The following table summarizes the density of states near the Fermi level and substitution energy of 17 magnesium-doped crystals, as calculated with GPAW at the PBEsol level.

```
crystal	crystal structure	defect	DOS within 0.4 eV of the Fermi level (states/eV per atom)	substitution energy (eV)
Ag3Sb	Pmm2	Mg-doped, cell of 32 atoms	0.272	-0.655
SrAg4BiSb	R3m	Mg-doped, cell of 28 atoms	0.199	-0.621
CdAuSn2	P-3m1	Mg-doped, cell of 36 atoms	0.364	-0.561
LuInAu2	Heusler	Mg-doped, cell of 32 atoms	0.387	-0.472
LiGa2Pt	Heusler	Mg-doped, cell of 32 atoms	0.237	-0.151
Au2PbP2	Cmcm	Mg-doped, cell of 30 atoms	0.309	-0.133
In2SbP	R3m	Mg-doped, cell of 28 atoms	0.133	-0.099
In3Sb2As	P3m1	Mg-doped, cell of 24 atoms	0.154	0.019
BeAuSb	P6_3mc	Mg-doped, cell of 24 atoms	0.205	0.035
ZnCu	CsCl type	Mg-doped, cell of 32 atoms	0.256	0.086
Cu2Sb	P4/nmm	Mg-doped, cell of 24 atoms	0.296	0.119
CaHgBi	half-Heusler	Mg-doped, cell of 24 atoms	0.525	0.148
CsBi2	cubic Laves	Mg-doped, cell of 24 atoms	0.449	0.321
SiGe2C	P3m1	Mg-doped, cell of 36 atoms	0.191	0.646
SiSn	P3m1	Mg-doped, cell of 36 atoms	0.157	1.018
Ca2LiTl	Heusler	Mg-doped, cell of 32 atoms	0.591	1.265
ZrTiC2	R-3m	Mg-doped, cell of 28 atoms	0.258	4.628
```

The highest density of states near the Fermi level in the table is found for Mg-doped Ca2LiTl (0.591 states/eV per atom), and the lowest for Mg-doped In2SbP (0.133 states/eV per atom). No clear relation between the substitution energy and the density of states near the Fermi level is apparent in this table. The 6 crystals that contain antimony have a mean density of states near the Fermi level of 0.210 states/eV per atom, compared with 0.339 states/eV per atom for the others.